The table below covers 6 films with (110) faces. For each one it gives the ionisation energy, minimum direct gap and surface energy relative to the bulk and H2 as I computed them with PBE in VASP.

| crystal | crystal structure | film | ionisation energy (eV) | minimum direct gap (eV) | surface energy against bulk and H2 (J/m²) |
|---|---|---|---|---|---|
| GeSn(110) | zinc blende | 4.3 Å, H-capped | 4.9 | 1.6 | 0.41 |
| SiSn(110) | zinc blende | 6.4 Å, H-capped | 4.7 | 1.5 | 0.28 |
| SiGe(110) | zinc blende | 5.9 Å, H-capped | 4.7 | 1.5 | 0.23 |
| Si(110) | diamond | 7.7 Å, H-capped | 4.8 | 1.2 | 0.14 |
| SiC(110) | zinc blende | 4.7 Å, H-capped | 5.2 | 2.9 | −0.08 |
| SnC(110) | zinc blende | 9.0 Å, H-capped | 4.5 | 1.7 | −0.24 |

I get the highest ionisation energy for SiC(110), 5.2 eV, and the lowest ionisation energy for SnC(110), 4.5 eV. In this set, the minimum direct gap and the ionisation energy don't seem to be connected in any obvious way. I get a mean ionisation energy of 4.7 eV for the 3 crystals that contain tin and 4.9 eV for all others.